## Computed values of bulk modulus and shear modulus for crystals of space group R3 that contain oxygen

The table lists the bulk modulus and shear modulus of 19 crystals of space group R3 that contain oxygen, as calculated with SevenNet-l3i5 in SevenNet.

```
crystal	bulk modulus (GPa)	shear modulus (GPa)
LuSc2AlO6	168.11	80
MnCoSn2O6	142.12	47
Cd2GeSnO6	151.68	70
TiZn2GeO6	178.19	78
LiAlSn2O6	142.67	77
SrCa3Sc2Ru2O12	142.43	53
CaSc2HfO6	149.72	68
LaLuAl2O6	163.89	96
Sc4Al3GaO12	192.76	90
Lu3GaO6	156.24	65
CoNi3O6	182.88	50
HfZn2GeO6	189.91	82
LaLuYScO6	113.57	56
Ti2RuBiO6	150.70	37
Co3NiO6	155.36	50
Y3GaO6	138.68	56
Li2BiSbO6	67.55	21
TiIn3O6	130.86	47
NaAgBi2O6	59.91	16
```

The highest shear modulus in the table is found for LaLuAl2O6 (96 GPa), the lowest for NaAgBi2O6 (16 GPa). Crystals with a higher bulk modulus tend to have a higher shear modulus as well.

Against this trend, the shear modulus of CoNi3O6 (50 GPa) is lower than that of LiAlSn2O6 (77 GPa), even though the bulk modulus of CoNi3O6 (182.88 GPa) is higher than that of LiAlSn2O6 (142.67 GPa). Averaged over the 3 crystals that contain bismuth, the shear modulus is 25 GPa. For the other crystals the average is 67 GPa. A close match in the bulk modulus is found between Cd2GeSnO6 and Ti2RuBiO6 (151.68 GPa and 150.70 GPa). Their shear moduli, 70 GPa and 37 GPa, are clearly apart.